Using VASP 6.6.1 with r2SCAN, we computed the formation energy and volume per atom of 11 crystals that contain carbon. The table summarizes the results. The mean atomic mass column is taken from the formulas rather than computed.

```
crystal	formation energy (eV/atom)	mean atomic mass (u)	volume per atom (Å³)
Si5Ge2SnC4 (Cm)	0.341	37.70	14.368
NbSi7C8 (Cm)	-0.189	24.10	10.834
SrC2 (I4/mmm)	-0.216	37.21	19.127
Ta4NbC5 (R-3m)	-0.720	87.68	11.170
Ta2NbC3 (Cmcm)	-0.723	81.81	11.182
HfTa4NbC6 (P3m1)	-0.792	88.94	11.382
Hf3TiAl2C2 (P-6m2)	-0.801	82.67	15.870
TiTa5C6 (C2/m)	-0.806	85.39	11.001
HfTi2MoC4 (P2/m)	-0.816	52.28	10.729
Hf4CN3 (C2/c)	-1.838	96.00	11.729
Hf6CN5 (C2/m)	-1.891	96.08	11.647
```

For these crystals, knowing the formation energy says little about the volume per atom. Of all entries, SrC2 has the largest volume per atom, at 19.127 Å³, and HfTi2MoC4 the smallest, at 10.729 Å³. Taken as a group, the 4 crystals that contain niobium have a mean volume per atom of 11.142 Å³, while the others have one of 13.496 Å³. The formation energy of Hf3TiAl2C2 is −0.801 eV/atom and that of TiTa5C6 is −0.806 eV/atom, nearly equal, but the volumes per atom differ clearly, 15.870 Å³ versus 11.001 Å³.